## Data on crystals of space group Imm2: lattice thermal conductivity at 300 K, formation energy and mean nearest-neighbour distance

Listed here are 13 crystals of space group Imm2 with their lattice thermal conductivity at 300 K, formation energy and mean nearest-neighbour distance. All values were calculated with PET-OMat-S in UPET.

```
crystal	lattice thermal conductivity at 300 K (W/(m K))	formation energy (eV/atom)	mean nearest-neighbour distance (Å)
Al2Se2S	9.20	-0.9103	2.2991
Ga2InN3	70.88	-0.3040	1.9986
AlGa2N3	103.00	-0.8250	1.9231
AlGa2AsP2	34.51	-0.4456	2.3967
Ga2InP3	40.01	-0.3462	2.4118
GaIn4Sb2P3	7.91	-0.1559	2.6300
B3SbP2	128.26	-0.0800	2.0044
Ga2Se2S	7.45	-0.6074	2.3293
In3Sb2P	8.73	-0.1293	2.6855
P3N5	71.35	-0.2732	1.6754
GaIn4As2P3	17.13	-0.2437	2.5626
Ge5Sn	20.51	0.0237	2.5262
Al3AsPN	21.46	-0.5903	2.1983
```

In general, a larger mean nearest-neighbour distance goes with a lower lattice thermal conductivity at 300 K in this table, though not in every case. Compared with Ga2Se2S, GaIn4As2P3 has the larger mean nearest-neighbour distance (2.5626 Å against 2.3293 Å), but its lattice thermal conductivity at 300 K, 17.13 W/(m K), is higher than the 7.45 W/(m K) of Ga2Se2S. Likewise, the pair of Ga2InP3 and Al2Se2S does not follow the pattern, since Ga2InP3 has the larger mean nearest-neighbour distance (2.4118 Å against 2.2991 Å) while its lattice thermal conductivity at 300 K (40.01 W/(m K)) is higher than that of Al2Se2S (9.20 W/(m K)). The 4 crystals that contain nitrogen have a mean lattice thermal conductivity at 300 K of 66.67 W/(m K), while the others average 30.41 W/(m K).